For 13 crystals of space group P-6m2, we calculated the formation energy, volume per atom and density with PET-OMAD-S+D3(BJ), using UPET 0.3.1. The results are collected in the table. The mean atomic mass follows from the formula of each crystal, so it is not a calculated result.

```
crystal   mean atomic mass (u)  formation energy (eV/atom)  volume per atom (Å³)  density (g/cm³)
AlB5N6                   13.76                      -0.814                  10.1             2.26
YBe2N2Cl                 28.40                      -1.185                  11.2             4.20
Sc5AlN6                  27.98                      -1.895                  12.4             3.76
B2PN                     16.65                       0.170                  13.1             2.10
AlBAsN                   31.68                      -0.144                  14.7             3.57
WMo3S8                   60.68                      -1.076                  16.3             6.17
NaVSeS                   46.24                      -1.087                  16.4             4.69
WMoS4                    68.01                      -1.058                  16.4             6.89
WSeS                     98.29                      -0.794                  17.6             9.26
NaNbSeS                  56.73                      -1.252                  17.8             5.28
AlB5As6                  44.21                       0.726                  18.7             3.94
WMoSe4                   99.28                      -0.636                  18.8             8.79
Zn2BrCl3                 52.84                      -0.915                  23.7             3.70
```

- Of all crystals in the table, Zn2BrCl3 has the largest volume per atom (23.7 Å³), and AlB5N6 has the smallest volume per atom (10.1 Å³).
- As a tendency, a crystal with a larger volume per atom also has a higher mean atomic mass.
- One exception is AlB5As6, whose volume per atom of 18.7 Å³ is larger than the 16.3 Å³ of WMo3S8, whilst its mean atomic mass, 44.21 u, is lower than 60.68 u.
- The volume per atom is practically the same for AlB5As6 (18.7 Å³) and for WMoSe4 (18.8 Å³). Even so, the mean atomic mass of AlB5As6 is 44.21 u and that of WMoSe4 is 99.28 u.
- If you split the table into the 5 crystals that contain nitrogen and the rest, the mean volume per atom is 12.3 Å³ for the first group and 18.2 Å³ for the second.